# The birefringence and band gap of crystals of four elements

For 6 crystals of four elements, the birefringence and band gap were calculated with HLE16, using VASP 6.6.1. The results are collected in the table that follows. The crystal structures used here had previously been relaxed with r2SCAN.

```
crystal,"birefringence, extraordinary less ordinary index",band gap (eV)
Mg2GaAgS4 (I-42m),-0.03,3.5
Sr2ZnWO6 (I4/m),0.01,3.2
ScAl2Ga3N6 (P-4m2),0.01,3.1
Ba2ZnWO6 (Fm-3m),0.00,3.0
Mg2GaAuS4 (I-42m),-0.11,2.7
LiScRhSb (F-43m),0.00,0.7
```

In this table, the band gap and the birefringence show no clear relation to each other.